Results for crystals that contain cadmium (formation energy, band gap and mean nearest-neighbour distance)

Here are 10 crystals that contain cadmium. For each I give the formation energy, band gap and mean nearest-neighbour distance as I calculated them at the r2SCAN level with VASP.

| crystal | structure | formation energy (eV/atom) | band gap (eV) | mean nearest-neighbour distance (Å) |
|---|---|---|---|---|
| CdHg3As8 | C222 | -0.02 | 0.0 | 2.5403 |
| Cd7Pt3 | Im-3m | -0.25 | 0.0 | 2.7769 |
| CdHg4Te4Se | I-4 | -0.27 | 0.0 | 2.7684 |
| In8CdHgSb8Se2 | Cm | -0.28 | 0.0 | 2.7690 |
| In2CdSnAs4 | I-42m | -0.30 | 0.0 | 2.6338 |
| K5Cd2As3 | I4/mmm | -0.38 | 0.0 | 3.1713 |
| CdHgO2 | P4/nmm | -0.75 | 0.0 | 2.3643 |
| BaCd2As2 | P-3m1 | -0.80 | 0.7 | 2.8691 |
| RbCdCl3 | P6_3mc | -1.72 | 4.2 | 2.8293 |
| Ba2CdSe3 | Pnma | -1.86 | 2.1 | 2.8702 |

There is a loose tendency for crystals with a larger band gap to have a lower formation energy. I'd point out RbCdCl3 and Ba2CdSe3 as a counterexample. RbCdCl3 has a band gap of 4.2 eV and Ba2CdSe3 one of 2.1 eV, while their formation energies are -1.72 eV/atom and -1.86 eV/atom, so the formation energy of RbCdCl3 is higher. Among the 4 crystals that contain mercury, the mean formation energy is -0.33 eV/atom, compared with -0.89 eV/atom for the remaining ones.